Worked example: maximum shift of a host atom and outward shift of the neighbours of point defects in crystals that contain indium

The table below lists the calculated maximum shift of a host atom and outward shift of the neighbours of 8 point defects in crystals that contain indium, obtained with PBEsol in GPAW.

\begin{tabular}{lrrrr}
\hline
crystal & crystal structure & defect & max. shift of a host atom (Å) & mean outward shift of neighbours (Å) \\
\hline
ScAlInN3 & P3m1 & Sc-on-Al antisite, −1.5\% biaxial strain in the (0001) plane, cell of 24 atoms & 0.1 & 0.069 \\
InTe & rock salt & In-on-Te antisite, cell of 32 atoms & 0.1 & -0.064 \\
In2CdO4 & spinel & In-on-Cd antisite, cell of 28 atoms & 0.1 & -0.069 \\
AlGaInAs3 & Imm2 & As vacancy (next to 2 Al and 2 Ga), cell of 29 atoms & 0.6 & -0.203 \\
AlIn2SbP2 & Imm2 & P vacancy (next to 2 Al and 2 In), cell of 29 atoms & 0.6 & -0.307 \\
In5SbAs3P & Cm & As vacancy (site 2 of 3), cell of 29 atoms & 0.9 & -0.339 \\
InAlSb2 & Cm & Sb vacancy (site 2 of 6), cell of 35 atoms & 1.3 & -0.399 \\
In2TeSe & R-3m & Te vacancy, cell of 27 atoms & 0.4 & -0.410 \\
\hline
\end{tabular}

Next, set outward shift of the neighbours against maximum shift of a host atom. On the whole, the crystals with a larger outward shift of the neighbours are those with a smaller maximum shift of a host atom. The As vacancy in In5SbAs3P runs against this trend. Its outward shift of the neighbours is larger than that of the Te vacancy in In2TeSe (-0.339 Å against -0.410 Å), yet its maximum shift of a host atom is larger (0.9 Å against 0.4 Å).

Reading down the column, the Sc-on-Al antisite in ScAlInN3 has the largest outward shift of the neighbours, 0.069 Å, and the Te vacancy in In2TeSe the smallest, -0.410 Å. Averaged over the 3 crystals that contain antimony, the outward shift of the neighbours comes to -0.348 Å, compared with -0.135 Å for the rest.